Computed band gap, surface energy and density of states near the Fermi level for films with (100) faces that contain lead

The table that follows gathers 12 films with (100) faces that contain lead together with their band gap, surface energy and density of states near the Fermi level. The values are not measured but calculated, with PBEsol as implemented in VASP.

| crystal | crystal structure | film | band gap (eV) | surface energy (J/m²) | DOS within 0.2 eV of the Fermi level (states/eV per atom) |
|---|---|---|---|---|---|
| InPb4Te5(100) | I4/mmm | 9.0 Å | 0.00 | 0.311 | 0.12 |
| AlPb(100) | C2/m | 21.1 Å | 0.00 | 0.513 | 0.47 |
| GaSn2Pb2(100) | P2/c | 12.2 Å | 0.00 | 0.459 | 0.43 |
| Ge2SnPb(100) | Pmn2_1 | 6.6 Å | 0.00 | 0.632 | 0.39 |
| BaPb(100) | Cmcm | 5.3 Å | 0.00 | 0.659 | 1.43 |
| Tl2SnPbTe4(100) | C2/m | 14.8 Å | 0.00 | 0.293 | 0.35 |
| RuPb2(100) | rutile | 10.1 Å | 0.00 | 1.036 | 0.70 |
| Y2Pd2Pb(100) | P4/mbm | 11.6 Å | 0.00 | 1.295 | 0.53 |
| RuPbO4(100) | P-42_1m | 7.1 Å | 0.00 | 0.479 | 0.41 |
| SnPb(100) | Pmma | 7.1 Å | 0.00 | 0.422 | 0.46 |
| Ge2SnPb2C(100) | I-4m2 | 6.2 Å | 0.00 | 0.297 | 0.43 |
| Lu2Pd2Pb(100) | P4/mbm | 7.7 Å | 0.00 | 1.327 | 0.61 |

Of the crystals in the table, Lu2Pd2Pb(100) has the highest surface energy, 1.327 J/m², and Tl2SnPbTe4(100) the lowest, 0.293 J/m². There is a tendency, though not a strict one, for the surface energy to increase with the density of states near the Fermi level. Consider SnPb(100) and Ge2SnPb(100). The density of states near the Fermi level is 0.46 states/eV per atom for SnPb(100) and 0.39 states/eV per atom for Ge2SnPb(100), so SnPb(100) has the higher density of states near the Fermi level. Its surface energy, however, is lower: 0.422 J/m², as against 0.632 J/m². BaPb(100) and Y2Pd2Pb(100) also run against the tendency: the density of states near the Fermi level is 1.43 states/eV per atom for BaPb(100) and 0.53 states/eV per atom for Y2Pd2Pb(100), yet the surface energy is 0.659 J/m² for BaPb(100) and 1.295 J/m² for Y2Pd2Pb(100), so the surface energy of BaPb(100) is lower. If I take only the 5 crystals that contain tin, the mean surface energy comes to 0.421 J/m². The remaining crystals give a mean of 0.803 J/m².